Computed minimum direct gaps, crystals that contain gallium

Calculated minimum direct gaps for 10 crystals that contain gallium are tabulated here. Method: G0W0@PBEsol, program: VASP. These calculations use structures previously relaxed with PBE. The mean atomic mass follows directly from the formula and is not a calculated value.

| crystal | structure | mean atomic mass (u) | minimum direct gap (eV) |
|---|---|---|---|
| GaAlN2 | P-4m2 | 31.2 | 4.1 |
| Sc2GaInO6 | P-3m1 | 37.0 | 3.2 |
| YAlGa4N6 | Cm | 39.9 | 3.1 |
| GaN | zinc blende | 41.9 | 2.6 |
| Al3GaP4 | P-43m | 34.3 | 2.2 |
| YGa4InN6 | Cm | 47.2 | 2.2 |
| Al2GaInN4 | P3m1 | 36.8 | 2.0 |
| Ga3As2P | Imm2 | 65.0 | 1.4 |
| GaAlAs2 | P3m1 | 61.6 | 1.3 |
| Ga3As2P | P3m1 | 65.0 | 1.2 |

Where the mean atomic mass is higher, the minimum direct gap is smaller in most cases. Not every pair follows this. For GaN the mean atomic mass is 41.9 u, for Al2GaInN4 it is 36.8 u, yet the minimum direct gap of GaN, at 2.6 eV, is larger than the 2.0 eV of Al2GaInN4. Al3GaP4 and YAlGa4N6 give one more exception. Although the mean atomic mass of YAlGa4N6 is higher (39.9 u compared with 34.3 u), the minimum direct gap of YAlGa4N6 is larger: 3.1 eV compared with 2.2 eV for Al3GaP4.